Elastic constant C11, volume per atom and bulk modulus computed for a set of crystals that contain strontium

The table lists elastic constant C11, volume per atom and bulk modulus for 14 crystals that contain strontium, calculated with PET-OMat-S in UPET. It should be kept in mind that these calculations say nothing about whether each crystal can actually be made. Some of them are known only on paper.

| crystal | C11 (GPa) | volume per atom (Å³) | bulk modulus (GPa) |
|---|---|---|---|
| Sr2TiMnO6 (P4/mmm) | 269.42 | 11.953 | 146.45 |
| Sr2TaVO6 (P4/mmm) | 259.79 | 13.050 | 153.21 |
| SrCaCo2O4 (P4/mmm) | 194.20 | 13.123 | 99.67 |
| SrMoO3 (cubic perovskite) | 215.78 | 13.446 | 151.95 |
| Sr2ZrTaO6 (P4/mmm) | 331.02 | 13.991 | 164.11 |
| Sr3Mn2O8 (R-3m) | 111.70 | 14.234 | 78.32 |
| SrO (rock salt) | 159.12 | 17.611 | 83.51 |
| SrNiCuAs2 (I-4m2) | 146.72 | 18.327 | 72.18 |
| SrSi2 (P4_332) | 83.89 | 23.526 | 58.52 |
| SrLi4 (P6_3/mmc) | 23.10 | 27.302 | 12.92 |
| Sr2SnSbP2 (P4mm) | 67.97 | 29.266 | 39.95 |
| Sr2PH (P3m1) | 51.38 | 29.930 | 24.86 |
| SrHfBi6 (P4/mmm) | 56.25 | 30.642 | 47.86 |
| SrZrBi2 (R-3m) | 66.25 | 32.481 | 46.30 |

As a rule, though not without exceptions, the bulk modulus is higher for crystals whose elastic constant C11 is higher. A departure from this pattern is seen for Sr2SnSbP2 and SrHfBi6. Their elastic constants C11 are 67.97 GPa and 56.25 GPa, so Sr2SnSbP2 has the higher elastic constant C11, but the bulk moduli are 39.95 GPa and 47.86 GPa, so the bulk modulus of Sr2SnSbP2 is lower. The bulk modulus ranges from 12.92 GPa for SrLi4 to 164.11 GPa for Sr2ZrTaO6. Separating the table into crystals that contain oxygen and those that do not gives mean bulk moduli of 125.32 GPa for the 7 in the first group and 43.23 GPa for the rest.